Crystals of space group R-3m and their effective electron mass, volume per atom and minimum direct gap

So what's in the table: 13 crystals of space group R-3m, with effective electron mass, volume per atom and minimum direct gap for each, worked out using r2SCAN in VASP 6.6.1.

| crystal | electron mass (mₑ) | volume per atom (Å³) | minimum direct gap (eV) |
|---|---|---|---|
| Mg3Hg2O5 | 0.208 | 11.3 | 0.95 |
| ScAuF4 | 0.684 | 13.5 | 1.03 |
| AuIrSe2 | 0.304 | 22.3 | 1.36 |
| K4ZnP2 | 0.296 | 34.1 | 1.40 |
| Si5PbN8 | 0.296 | 9.4 | 1.53 |
| ScInS2 | 0.869 | 22.7 | 1.55 |
| AuIrS2 | 0.383 | 19.3 | 1.64 |
| Ca2HgB2O6 | 0.365 | 12.4 | 1.68 |
| Sc4GaN5 | 0.345 | 11.1 | 1.74 |
| NaCuI2 | 0.407 | 27.9 | 2.00 |
| RbLuS2 | 0.506 | 26.2 | 3.50 |
| K2MgC2O6 | 1.127 | 12.0 | 4.79 |
| K2BrCl | 0.416 | 33.5 | 5.22 |

As far as this table goes, effective electron mass and volume per atom look unrelated. Take the 3 crystals that contain oxygen: mean volume per atom 11.9 Å³. The others: mean volume per atom 22.0 Å³. Of all the crystals listed, K4ZnP2 comes out with the largest volume per atom, 34.1 Å³, while Si5PbN8 has the smallest, 9.4 Å³.